## Calculated Fermi velocity and mean nearest-neighbour distance of crystals that contain sulfur

For 10 crystals that contain sulfur, the Fermi velocity and mean nearest-neighbour distance are given in the following table. The values were obtained from calculations with r2SCAN+rVV10 in the unnamed plane-wave code.

```
crystal  structure  mean Fermi velocity (×10⁵ m/s)  mean nearest-neighbour distance (Å)
AlBCS         P3m1                             6.9                                 1.97
LiNiSO        P3m1                             3.0                                 2.11
CoS      NiAs type                             3.8                                 2.30
Fe2SeS       P-6m2                             2.7                                 2.33
Ni2SeS       P-6m2                             3.7                                 2.40
Cu2SeS       P-6m2                             4.4                                 2.48
ScInSiS       P3m1                             2.6                                 2.56
ScInGeS       P3m1                             2.7                                 2.58
HgS      rock salt                             5.4                                 2.74
InS      NiAs type                             7.5                                 2.82
```

The Fermi velocity ranges from 2.6 ×10⁵ m/s for ScInSiS to 7.5 ×10⁵ m/s for InS. From these values, no clear connection between Fermi velocity and mean nearest-neighbour distance can be drawn.